Listed below are 10 point defects in crystals that contain selenium together with their change in volume per atom and distance to the site's neighbours. All values were calculated with PBE+D3(BJ) using GPAW 26.7.0.

\begin{tabular}{lrrrr}
\hline
crystal & crystal structure & defect & change in volume (\%) & mean distance to neighbours (Å) \\
\hline
Sn2Se3S & P3m1 & N-doped, cell of 24 atoms & -4.3 & 2.21 \\
TiSn3Se4S4 & P3m1 & Al-doped, cell of 36 atoms & -2.3 & 2.56 \\
Ga2TeSe & P3m1 & As-doped, cell of 32 atoms & -2.3 & 2.45 \\
Cd8Te3Se4S & P3m1 & 12.5\% Au & -1.7 & 2.63 \\
SnSeS & P-3m1 & 25\% Ta, −0.8\% biaxial strain in the (0001) plane & -1.4 & 2.60 \\
Ge4SeS7 & P3m1 & 14.3\% P & -0.5 & 2.53 \\
SnSe2 & P6\_3mc & Bi-doped, −3\% biaxial strain in the (0001) plane, cell of 24 atoms & 0.0 & 2.81 \\
ZrHfTeSeS2 & Pm & Sb-doped, cell of 24 atoms & 0.1 & 2.91 \\
HfTiSe3S & P3m1 & Sb-doped, cell of 24 atoms & 0.3 & 2.81 \\
Ga4Te2SeS & P3m1 & Sn-doped, cell of 32 atoms & 1.2 & 2.76 \\
\hline
\end{tabular}

Crystals with a larger change in volume per atom tend to have a larger distance to the site's neighbours as well. Ge4SeS7 with 14.3% P and Cd8Te3Se4S with 12.5% Au go against this. Although the change in volume per atom of Ge4SeS7 with 14.3% P (−0.5 %) is larger than that of Cd8Te3Se4S with 12.5% Au (−1.7 %), a smaller distance to the site's neighbours is obtained for Ge4SeS7 with 14.3% P: 2.53 Å against 2.63 Å. For Sb-doped ZrHfTeSeS2, a distance to the site's neighbours of 2.91 Å is calculated, which is the largest in the table. The smallest distance to the site's neighbours is that of N-doped Sn2Se3S, 2.21 Å.